Data on surface energy and work function for films that contain silicon

Listed below are 12 films that contain silicon with their surface energy and work function, all calculated with r2SCAN in GPAW.

| crystal | crystal structure | film | surface energy (J/m²) | work function (eV) |
|---|---|---|---|---|
| Mo2SiC(100) | Pmn2_1 | 4.5 Å | 2.6 | 4.27 |
| TaW3Si8(001) | C2/m | 4.0 Å | 2.4 | 4.49 |
| VWSi4(110) | C2/m | 11.7 Å | 2.3 | 5.02 |
| Ti2Ni2SiGe(010) | P2_1/m | 3.7 Å | 2.2 | 4.48 |
| Ni2MoSi3(11-20) | R3m | 7.5 Å | 1.9 | 4.71 |
| ZrSiS(100) | P4/nmm | 8.9 Å | 1.8 | 4.55 |
| PdPtSi2(010) | Pmn2_1 | 11.1 Å | 1.6 | 4.89 |
| Ti2SiGe(010) | C2/m | 9.1 Å | 1.6 | 4.14 |
| PtRuSiGe(001) | P2_1 | 9.9 Å | 1.6 | 4.48 |
| TaSi2C3(11-20) | P3m1 | 4.2 Å | 1.2 | 4.53 |
| Si4SnC(100) | Imm2 | 7.1 Å | 1.1 | 5.05 |
| SrAuSi3(100) | I4mm | 6.6 Å | 0.8 | 3.98 |

At 5.05 eV, the work function of Si4SnC(100) is the largest listed. SrAuSi3(100) sits at the other end with 3.98 eV. Here, work function and surface energy show no consistent connection. TaW3Si8(001) and PtRuSiGe(001) have nearly the same work function (4.49 eV and 4.48 eV) but clearly different surface energy: 2.4 J/m² against 1.6 J/m².